For 7 crystals of three elements, volume per atom, density and formation energy were computed with UPET at the PET-MAD-S 1.6 level and are collected below. Mean atomic mass is derived from composition, not from the calculations.

| crystal | volume per atom (Å³) | density (g/cm³) | formation energy (eV/atom) | mean atomic mass (u) |
|---|---|---|---|---|
| NaIn5S8 (F-43m) | 23.51 | 4.31 | -0.873 | 61 |
| InAlSb2 (Ima2) | 32.13 | 4.98 | -0.237 | 96 |
| MgZr2Hf (Pmm2) | 22.46 | 7.12 | 0.092 | 96 |
| YAgSn (P6_3mc) | 23.73 | 7.36 | -0.684 | 105 |
| Hg4TeSe3 (Cm) | 31.21 | 7.76 | -0.236 | 146 |
| ZnPb3Se4 (R-3m) | 26.54 | 7.84 | -0.614 | 125 |
| Nb4CN2 (I4/mmm) | 12.27 | 7.96 | -0.990 | 59 |

In general, mean atomic mass and volume per atom rise together in this set. This does not hold for ZnPb3Se4 and InAlSb2: ZnPb3Se4 has the higher mean atomic mass (125 u against 96 u), but its volume per atom is smaller (26.54 Å³ against 32.13 Å³). Across the set, volume per atom spans 12.27 Å³ (Nb4CN2) to 32.13 Å³ (InAlSb2).